**Calculated density and lattice parameter a for crystals of space group P-3m1 that contain nitrogen**

The table lists the density and lattice parameter a of 9 crystals of space group P-3m1 that contain nitrogen, calculated with PET-MAD-S 1.6 in UPET. The mean atomic mass is not a calculated result but follows directly from the chemical formula.

| crystal | density (g/cm³) | mean atomic mass (u) | a (Å) |
|---|---|---|---|
| Lu2InN3 | 10.9 | 84.46 | 3.33 |
| HfW2N3 | 15.3 | 98.03 | 3.27 |
| Zr6CN5 | 7.1 | 52.45 | 3.27 |
| Hf2MoN3 | 12.3 | 82.49 | 3.25 |
| Li2HfN2 | 7.4 | 44.08 | 3.24 |
| HfTiN2 | 10.0 | 63.59 | 3.10 |
| Nb2VN3 | 7.7 | 46.46 | 3.04 |
| Nb4CN3 | 8.1 | 53.21 | 3.00 |
| AlGa2N3 | 6.4 | 34.74 | 2.94 |

The lattice parameter a spans from 2.94 Å for AlGa2N3 to 3.33 Å for Lu2InN3. A higher mean atomic mass is, in most cases, accompanied by a larger lattice parameter a. Compared with Li2HfN2, Nb4CN3 has a higher mean atomic mass (53.21 u against 44.08 u) but a smaller lattice parameter a (3.00 Å against 3.24 Å), contrary to the trend.